Below are the mean nearest-neighbour distance, minimum optical phonon frequency and maximum zone-centre phonon frequency without LO shift of 12 crystals of three elements. They were calculated with r2SCAN. The program was the unnamed code.

| crystal | structure | mean nearest-neighbour distance (Å) | min. optical phonon at Γ (cm⁻¹) | max. phonon at Γ, no LO shift (cm⁻¹) |
|---|---|---|---|---|
| As2SeO2 | I4/mmm | 2.290 | −253.2 | 444 |
| Mn3PO7 | R3m | 1.704 | −90.3 | 1038 |
| RbCuSe | half-Heusler | 3.050 | −69.5 | 163 |
| AlCuPt2 | P3m1 | 2.561 | 50.7 | 371 |
| ZrSiO4 | P2 | 1.709 | 51.3 | 1092 |
| InCuSe2 | I-42d | 2.472 | 57.6 | 211 |
| Sr6HfO8 | Fm-3m | 2.343 | 70.4 | 582 |
| BaPd2As2 | P4/mmm | 2.740 | 74.6 | 217 |
| Ti2TaRu3 | P4/mmm | 2.672 | 95.9 | 313 |
| Ti3TaGe2 | I4mm | 2.629 | 107.3 | 371 |
| ZrWO4 | Pc | 2.045 | 128.4 | 699 |
| VCrNi8 | P4/m | 2.451 | 162.4 | 284 |

In most cases, the crystal with the higher maximum zone-centre phonon frequency without LO shift has the smaller mean nearest-neighbour distance. Ti2TaRu3 and InCuSe2 go against this tendency. The maximum zone-centre phonon frequency without LO shift of Ti2TaRu3 is higher, at 313 cm⁻¹ against 211 cm⁻¹. Yet its mean nearest-neighbour distance is larger, at 2.672 Å against 2.472 Å. Another counterexample involves Ti3TaGe2 and VCrNi8. Of the two, Ti3TaGe2 has the higher maximum zone-centre phonon frequency without LO shift: 371 cm⁻¹, while VCrNi8 has 284 cm⁻¹. Still, Ti3TaGe2 has a mean nearest-neighbour distance of 2.629 Å, which is larger than the 2.451 Å of VCrNi8. Among these crystals, the mean nearest-neighbour distance is largest for RbCuSe (3.050 Å). It is smallest for Mn3PO7 (1.704 Å). A negative number in the phonon table does not describe a real vibration. It stands for an imaginary frequency. An imaginary frequency indicates that this form of the structure is not stable.